Computed minimum direct gap, ionisation energy, surface energy and mean nearest-neighbour distance for films with (11-20) faces

Calculations with the unnamed code at the PBEsol level yielded the minimum direct gap, ionisation energy, surface energy and mean nearest-neighbour distance reported below for 9 films with (11-20) faces.

```
crystal           crystal structure   film  minimum direct gap (eV)  ionisation energy (eV)  surface energy (J/m²)  mean nearest-neighbour distance (Å)
GaIn2Sb3(11-20)                P3m1  4.5 Å                      1.3                     4.8                  0.384                                2.698
ZnSiO3(11-20)                   R-3  7.1 Å                      3.0                     7.1                  1.221                                1.760
Mg2TeS(11-20)                  P3m1  8.6 Å                      2.5                     5.8                  0.348                                2.520
MgO(11-20)                 P6_3/mmc  8.7 Å                      3.1                     5.3                  1.244                                1.990
ZnS(11-20)                   P6_3mc  9.5 Å                      2.5                     6.1                  0.507                                2.274
Cd5TeSeS3(11-20)                R3m  4.2 Å                      2.0                     5.8                  0.280                                2.498
Zn5Te3S2(11-20)                 R3m  8.2 Å                      1.8                     5.4                  0.258                                2.401
GaCuO2(11-20)                  R-3m  5.9 Å                      0.7                     4.9                  1.041                                1.852
GaInSbAs(11-20)                P3m1  8.6 Å                      1.1                     4.9                  0.466                                2.530
```

Across the table, the minimum direct gap generally follows the ionisation energy: where the ionisation energy is higher, the minimum direct gap is usually larger too. Not all pairs follow the trend. For Mg2TeS(11-20), the ionisation energy is higher than for MgO(11-20) (5.8 eV against 5.3 eV), while the minimum direct gap of Mg2TeS(11-20) (2.5 eV) is smaller than that of MgO(11-20) (3.1 eV). A mean minimum direct gap of 1.0 eV is found for the 3 crystals that contain gallium, against 2.5 eV for the remaining crystals.